Crystals that contain fluorine: calculated band gap, volume per atom and density

This table collects vdW-DF results for the band gap, volume per atom and density of 15 crystals that contain fluorine. I performed the calculations with SIESTA. Note on the mass column: these values follow from the formulas and were not computed.

| crystal | band gap (eV) | volume per atom (Å³) | mean atomic mass (u) | density (g/cm³) |
|---|---|---|---|---|
| CaF2 (rutile) | 6.719 | 16.6 | 26.0 | 2.61 |
| CaLiAlF6 (P-31m) | 2.141 | 12.8 | 20.9 | 2.71 |
| CaLiAlF6 (P-31c) | 7.596 | 12.5 | 20.9 | 2.78 |
| CaLiAlF6 (P312) | 7.571 | 12.5 | 20.9 | 2.78 |
| CaF2 (Pnma) | 7.584 | 13.2 | 26.0 | 3.26 |
| Rb2SiF6 (Fm-3m) | 7.167 | 17.0 | 34.8 | 3.40 |
| RbKGeF6 (P3m1) | 5.246 | 16.3 | 34.6 | 3.52 |
| CsRbGeF6 (P3m1) | 5.301 | 18.4 | 45.0 | 4.07 |
| Cs2NiF6 (Fm-3m) | 1.559 | 19.8 | 48.7 | 4.09 |
| Na2LiAg2F5 (Imm2) | 1.149 | 14.2 | 36.4 | 4.24 |
| Li3Ag2F5 (Immm) | 1.546 | 12.8 | 33.2 | 4.32 |
| Cs2PdF6 (Fm-3m) | 2.053 | 20.5 | 54.0 | 4.38 |
| BaF2 (fluorite) | 6.583 | 20.4 | 58.4 | 4.75 |
| BaF2 (Pnma) | 7.048 | 18.8 | 58.4 | 5.15 |
| Cs2PtF6 (Fm-3m) | 2.570 | 20.5 | 63.9 | 5.17 |

Among the crystals, 5 contain lithium. Their mean volume per atom is 13.0 Å³, compared with 18.1 Å³ for the others. In general, the mean atomic mass is higher where the volume per atom is larger, although the trend is not strict. An exception is found for CaF2 (rutile) and Na2LiAg2F5: the volume per atom of CaF2 (rutile) is larger (16.6 Å³ against 14.2 Å³), yet its mean atomic mass is lower (26.0 u against 36.4 u).